Calculated band gap, density and effective hole mass for crystals that contain tellurium

The numbers below are calculated, not measured. They give band gap, density and effective hole mass for 18 crystals that contain tellurium, from HSE06 runs in VASP 6.6.1.

| crystal | band gap (eV) | density (g/cm³) | hole mass (mₑ) |
|---|---|---|---|
| GePbTe2 (Pm) | 0.920 | 6.85 | 0.238 |
| AlAuTe2 (I-42d) | 1.144 | 6.64 | 0.211 |
| HgPbTe2 (P-4m2) | 0.454 | 6.62 | 0.456 |
| Ge3PbTe4 (R3m) | 0.867 | 6.38 | 0.250 |
| In2TeSe (Fmmm) | 0.366 | 5.83 | 0.315 |
| In2Ag2TeSe3 (C2) | 0.960 | 5.67 | 0.241 |
| CdTe (wurtzite) | 1.553 | 5.64 | 0.271 |
| GeTe2 (P4_12_12) | 1.092 | 5.16 | 0.457 |
| BeTe (zinc blende) | 2.675 | 5.09 | 0.278 |
| MgBeCd2Te4 (P3m1) | 2.071 | 5.05 | 0.362 |
| Ga2Cu2TeS3 (C2) | 1.837 | 4.87 | 0.396 |
| Sn4TeSeS6 (R3m) | 1.076 | 4.79 | 0.938 |
| NaAlCd2Te4 (I-42m) | 2.000 | 4.68 | 0.360 |
| Ga4Te2Se3S (Cm) | 2.623 | 4.64 | 0.522 |
| Mg5TeSe4 (I4/m) | 2.245 | 4.37 | 0.369 |
| AlGaTeS2 (Pmm2) | 3.202 | 3.69 | 2.015 |
| Mg3ZnTeSe2S (Amm2) | 1.842 | 3.61 | 0.472 |
| Al2TeS2 (I4_1md) | 3.571 | 3.18 | 1.727 |

Of all these crystals, AlGaTeS2 has the largest effective hole mass and AlAuTe2 the smallest. The values are 2.015 mₑ and 0.211 mₑ. There is a rough inverse trend. A larger effective hole mass mostly comes with a lower density.

BeTe and HgPbTe2 are a counterexample. With 0.456 mₑ against 0.278 mₑ, HgPbTe2 has the larger effective hole mass. But its density is higher: 6.62 g/cm³, against 5.09 g/cm³ for BeTe. I split the table. The 6 crystals that contain sulfur average 1.012 mₑ in effective hole mass. The remaining ones average 0.317 mₑ.